# Elastic constant C44, bulk modulus and transverse speed of sound in crystals of space group P3m1

Below you find the elastic constant C44, bulk modulus and transverse speed of sound of 10 crystals of space group P3m1. None of these values were measured. They were calculated with PET-OMAD-S in UPET.

```
crystal      C44 (GPa)  bulk modulus (GPa)  transverse speed of sound (km/s)
Zn3HgTe4          16.0                  46                               1.7
Si7Sn             31.6                  79                               3.6
Al4Sb3As          24.9                  54                               2.7
AlIn3Sb4          17.7                  43                               2.0
Al3Cu3Ir2         18.7                 149                               1.7
Zr2VCN2          182.2                 249                               4.6
HfTiRuN3         159.6                 260                               3.9
Ga3In2AuBi6        8.3                  39                               1.1
Cu2TeS            11.7                  75                               1.3
Al6Cu3Ir          58.9                 117                               3.3
```

Now compare the elastic constant C44 with the transverse speed of sound. Crystals with a higher elastic constant C44 mostly have a higher transverse speed of sound as well. This is a tendency, not a strict rule. Take Al3Cu3Ir2 and AlIn3Sb4 as a counterexample. Their elastic constant C44 values are 18.7 GPa and 17.7 GPa. Their transverse speed of sound values are 1.7 km/s and 2.0 km/s. So Al3Cu3Ir2 has the higher elastic constant C44, but its transverse speed of sound is lower. Which crystal has the highest elastic constant C44? The answer is Zr2VCN2, with 182.2 GPa. The lowest elastic constant C44 is found for Ga3In2AuBi6, with 8.3 GPa.